### Maximum gap near the Fermi level and maximum shift of a host atom computed for point defects in crystals that contain cadmium

Table 1 gives calculated values of maximum gap near the Fermi level and maximum shift of a host atom for 14 point defects in crystals that contain cadmium. The calculations used PBE and were run in VASP 6.6.1.

| crystal | crystal structure | defect | max. gap near the Fermi level (eV) | max. shift of a host atom (Å) |
|---|---|---|---|---|
| Cd2HgS3 | P3m1 | Hg-on-Cd antisite (site 2 of 2), −1% biaxial strain in the (0001) plane, cell of 24 atoms | 0.259 | 0.02 |
| CdHg2Te3 | C2 | Cd-on-Hg antisite, −1.2% biaxial strain in the (001) plane, cell of 24 atoms | 0.609 | 0.18 |
| Zn3Cd2SeS4 | R3m | Zn-on-Cd antisite (site 2 of 2), cell of 30 atoms | 1.185 | 0.21 |
| Mg2ZnCdO4 | P3m1 | Zn-on-Cd antisite (site 2 of 2), cell of 48 atoms | 0.789 | 0.22 |
| Li2ZnCdP2 | R3m | P vacancy (next to 1 Cd, 4 Li and 3 Zn), cell of 23 atoms | 0.225 | 0.35 |
| Zn4CdO5 | Cm | O vacancy (site 3 of 5), cell of 29 atoms | 1.472 | 0.36 |
| In2CdO4 | spinel | H interstitial, cell of 29 atoms | 0.723 | 0.42 |
| Cd3SiO5 | P4/nmm | O vacancy (2-fold site), cell of 35 atoms | 1.032 | 0.44 |
| Na2Li4CdCl8 | I4/mmm | F interstitial, cell of 31 atoms | 2.828 | 0.76 |
| ZnCd3Se4 | P3m1 | Se vacancy (site 2 of 4), cell of 31 atoms | 0.819 | 0.94 |
| CdSnF6 | R-3 | Sn interstitial, cell of 33 atoms | 1.834 | 0.96 |
| Cd5Se2S3 | R3m | S interstitial, cell of 31 atoms | 0.472 | 1.07 |
| Cd4Hg2TeS5 | Cm | S interstitial, cell of 25 atoms | 0.221 | 1.12 |
| MgCd3S4 | Amm2 | Mg interstitial, cell of 33 atoms | 1.058 | 1.36 |

The maximum shift of a host atom ranges from 0.02 Å for the Hg-on-Cd antisite in Cd2HgS3 to 1.36 Å for the Mg interstitial in MgCd3S4. The table shows no clear relation between the maximum gap near the Fermi level and the maximum shift of a host atom.